Crystals that contain carbon: volume per atom and density

Here are 11 crystals that contain carbon with their volume per atom and density. The values were calculated with r2SCAN, using VASP 6.6.1. The mean atomic mass is not a result of the calculations. It follows directly from the formula.

```json
[
  {"crystal": "Sn5C", "structure": "P3m1", "volume per atom (Å³)": 28.72, "density (g/cm³)": 5.83, "mean atomic mass (u)": 100.9},
  {"crystal": "Sn3C", "structure": "R3m", "volume per atom (Å³)": 24.78, "density (g/cm³)": 6.17, "mean atomic mass (u)": 92.0},
  {"crystal": "LaC2", "structure": "I4/mmm", "volume per atom (Å³)": 17.08, "density (g/cm³)": 5.28, "mean atomic mass (u)": 54.3},
  {"crystal": "Cd3C2", "structure": "P-3m1", "volume per atom (Å³)": 15.87, "density (g/cm³)": 7.56, "mean atomic mass (u)": 72.3},
  {"crystal": "ZrC", "structure": "WC type", "volume per atom (Å³)": 13.61, "density (g/cm³)": 6.30, "mean atomic mass (u)": 51.6},
  {"crystal": "ZrC", "structure": "NiAs type", "volume per atom (Å³)": 13.05, "density (g/cm³)": 6.57, "mean atomic mass (u)": 51.6},
  {"crystal": "SiC", "structure": "P4/nmm", "volume per atom (Å³)": 11.66, "density (g/cm³)": 2.85, "mean atomic mass (u)": 20.0},
  {"crystal": "Os2C3", "structure": "P-3m1", "volume per atom (Å³)": 10.49, "density (g/cm³)": 13.19, "mean atomic mass (u)": 83.3},
  {"crystal": "SiC", "structure": "R3m", "volume per atom (Å³)": 10.33, "density (g/cm³)": 3.22, "mean atomic mass (u)": 20.0},
  {"crystal": "TiC3", "structure": "Cu3Au type", "volume per atom (Å³)": 8.23, "density (g/cm³)": 4.23, "mean atomic mass (u)": 21.0},
  {"crystal": "SiC5", "structure": "P3m1", "volume per atom (Å³)": 7.22, "density (g/cm³)": 3.38, "mean atomic mass (u)": 14.7}
]
```

The volume per atom is largest for Sn5C (28.72 Å³) and smallest for SiC5 (7.22 Å³). The volume per atom and the mean atomic mass mostly move together in this table, with a larger volume per atom usually meaning a higher mean atomic mass.

Compare ZrC (WC type) with Os2C3: the volume per atom is 13.61 Å³ for ZrC (WC type) and 10.49 Å³ for Os2C3, so ZrC (WC type) has the larger volume per atom. Even so, its mean atomic mass of 51.6 u is lower than the 83.3 u of Os2C3. If you separate out the 3 crystals that contain silicon, their mean volume per atom is 9.74 Å³, compared with 16.48 Å³ for the rest.